## Crystals that contain silver and their density and mean nearest-neighbour distance

We calculated the density and mean nearest-neighbour distance of 16 crystals that contain silver. The method was revPBE+D3(BJ). The calculations ran in CP2K 2026.2. Unlike the other values, the mean atomic mass is fixed by the formula.

| crystal | mean atomic mass (u) | density (g/cm³) | mean nearest-neighbour distance (Å) |
|---|---|---|---|
| Ba2Ag2CS (P-6m2) | 89 | 6.3 | 2.7030 |
| AgBiSe2 (P4/mmm) | 119 | 8.2 | 2.8409 |
| AgSe3 (Im-3m) | 86 | 7.1 | 2.7278 |
| Cs2LuAgI6 (Fm-3m) | 131 | 5.1 | 3.2254 |
| Ag2BrCl (R-3m) | 83 | 6.2 | 2.7888 |
| Ba2Ag2SeC (P-6m2) | 97 | 6.5 | 2.7447 |
| AgTe2Se (I4/mmm) | 111 | 7.4 | 2.8827 |
| Ag5PS4I2 (Amm2) | 79 | 5.7 | 2.3767 |
| AgBiTeSe (R3m) | 131 | 7.0 | 2.8070 |
| AlAgSeO (Pmm2) | 57 | 4.1 | 2.1641 |
| Ba2Ag2TeC (P-6m2) | 105 | 6.5 | 2.8157 |
| Ag2O (Pn-3m) | 77 | 7.1 | 2.0619 |
| AgBiSe2 (I4_1/amd) | 119 | 8.2 | 2.8403 |
| Rb2InAgBr5Cl (I4mm) | 83 | 4.2 | 2.8928 |
| AgTeSe2 (I4/mmm) | 98 | 7.2 | 2.8177 |
| AgIO4 (I-42m) | 50 | 5.0 | 1.9600 |

Crystals with a larger mean nearest-neighbour distance mostly have a higher mean atomic mass as well. Not every pair follows the trend. For Rb2InAgBr5Cl, the mean nearest-neighbour distance is 2.8928 Å and the mean atomic mass is 83 u. For AgBiTeSe, they are 2.8070 Å and 131 u. So Rb2InAgBr5Cl has the larger mean nearest-neighbour distance but the lower mean atomic mass.

No crystal in the table has a mean nearest-neighbour distance above that of Cs2LuAgI6, which is 3.2254 Å. No crystal has one below that of AgIO4, which is 1.9600 Å. The mean nearest-neighbour distance of Ag2BrCl is 2.7888 Å, close to the 2.8070 Å of AgBiTeSe. Yet the mean atomic mass of Ag2BrCl is 83 u, while that of AgBiTeSe is 131 u.